## Calculated volume per atom, Young's modulus and elastic constant C12 of crystals that contain phosphorus

This table gives the volume per atom, Young's modulus and elastic constant C12 of 9 crystals that contain phosphorus. The values come from SevenNet-0 calculations run in SevenNet 0.13.0.

```
crystal	structure	volume per atom (Å³)	Young's modulus (GPa)	C12 (GPa)
CdGeP2	I-42d	23.19	55	52
MgSiP2	I-42d	21.20	68	62
Ca3Ag3As2P	P-62m	21.29	59	41
CaMnIrP2	I-4m2	15.39	129	76
Mo4BP2C	P-3m1	12.86	169	232
LuScPCl	R3m	19.77	59	50
In5As2P3	I-4m2	27.49	64	33
LaErAsP	R3m	25.68	91	47
FeCo2MoP2	P-62m	11.63	124	181
```

Among these crystals, the elastic constant C12 is highest for Mo4BP2C (232 GPa). It is lowest for In5As2P3 (33 GPa). A larger volume per atom tends to go with a lower elastic constant C12. The rule does not hold for every pair.

Against the trend, the elastic constant C12 of CdGeP2 is higher than that of Ca3Ag3As2P, at 52 GPa against 41 GPa. This holds although the volume per atom of CdGeP2 is larger, at 23.19 Å³ against 21.29 Å³. Among the crystals, 3 contain arsenic. Their mean elastic constant C12 is 40 GPa, against 109 GPa for the rest.